The table below gives the band gap and effective electron mass of 13 crystals of space group R3, all calculated with PBE in Quantum ESPRESSO.

```
crystal     band gap (eV)  electron mass (mₑ)
Y3AlO6                4.6               0.535
LaYAlGaO6             4.5               0.564
CaSc2HfO6             4.5               2.339
YScAlInO6             3.7               0.460
Hf2AgSbO6             2.9               1.223
Al5InN6               2.8               0.267
AlBi3O6               2.3               1.540
GaBi3O6               2.2               1.445
CsKPbH6O6             2.1               0.535
Ga3In3WO12            2.0               0.264
LiSn2SbO6             1.5               1.622
KLiNbBiO6             0.8               0.467
AlFe2BiO6             0.6               1.722
```

The effective electron mass is largest for CaSc2HfO6, at 2.339 mₑ, and smallest for Ga3In3WO12, at 0.264 mₑ. Comparing band gap with effective electron mass across these crystals, I find no recognisable pattern. Compare YScAlInO6 and KLiNbBiO6: nearly equal in effective electron mass (0.460 mₑ, 0.467 mₑ), yet clearly apart in band gap (3.7 eV, 0.8 eV). Split the table into the 3 crystals that contain indium and the rest, and the mean effective electron mass is 0.330 mₑ in the first group and 1.199 mₑ in the second. With PBE, calculated band gaps usually fall short of the measured ones.